Data on mean nearest-neighbour distance and formation energy for crystals of space group Pmm2

Using UPET 0.3.1 at the PET-OMat-S level, we calculated the mean nearest-neighbour distance and formation energy of 15 crystals of space group Pmm2. The table summarizes the results.

| crystal | mean nearest-neighbour distance (Å) | formation energy (eV/atom) |
|---|---|---|
| Al6Co2Ni2CuPt | 2.507 | -0.60 |
| VCrW2N4 | 2.113 | -0.54 |
| Al3GaAsP3 | 2.400 | -0.53 |
| MnPdS2 | 2.329 | -0.39 |
| Co2Ni2As3P | 2.351 | -0.31 |
| InTlPt10AsP | 2.573 | -0.29 |
| AlGa5Sb5As | 2.647 | -0.17 |
| RhRu3 | 2.659 | 0.01 |
| In4CuAg3 | 2.863 | 0.03 |
| InNi6Bi | 2.560 | 0.05 |
| Ni3Ag3Sn2 | 2.739 | 0.06 |
| In2Co3Pd3Bi2 | 2.560 | 0.07 |
| HfSi3Ge3C | 2.197 | 0.11 |
| NiPdPtRu3 | 2.570 | 0.17 |
| GaBSbAs | 2.306 | 0.18 |

The mean nearest-neighbour distance spans from 2.113 Å for VCrW2N4 to 2.863 Å for In4CuAg3. The formation energy and the mean nearest-neighbour distance show no clear relation in this table.